Given below are density of states near the Fermi level and formation energy of 9 crystals that contain arsenic, as calculated with PBE using VASP 6.6.1.

```
crystal	DOS within 0.2 eV of the Fermi level (states/eV per atom)	formation energy (eV/atom)
AlIn2As2N (Cm)	0.029	-0.228
AlB4As5 (R3m)	0.060	0.033
Ga2InSb2As (P3m1)	0.080	-0.147
Mn2NiAuAs2 (R3m)	0.253	-0.067
GaAuAsP (R3m)	0.403	-0.072
In2SbAs (C222)	0.418	0.026
TiAs (P6_3/mmc)	0.470	-0.924
PdReAs (P-62m)	0.786	0.345
LaMnBiAs (I4/mmm)	1.115	-0.636
```

The density of states near the Fermi level and the formation energy vary independently of each other in this set, as far as can be seen. At 1.115 states/eV per atom, the density of states near the Fermi level of LaMnBiAs is the highest in the table. The lowest is that of AlIn2As2N, at 0.029 states/eV per atom. The mean density of states near the Fermi level is 0.176 states/eV per atom for the 3 crystals that contain indium and 0.514 states/eV per atom for all others.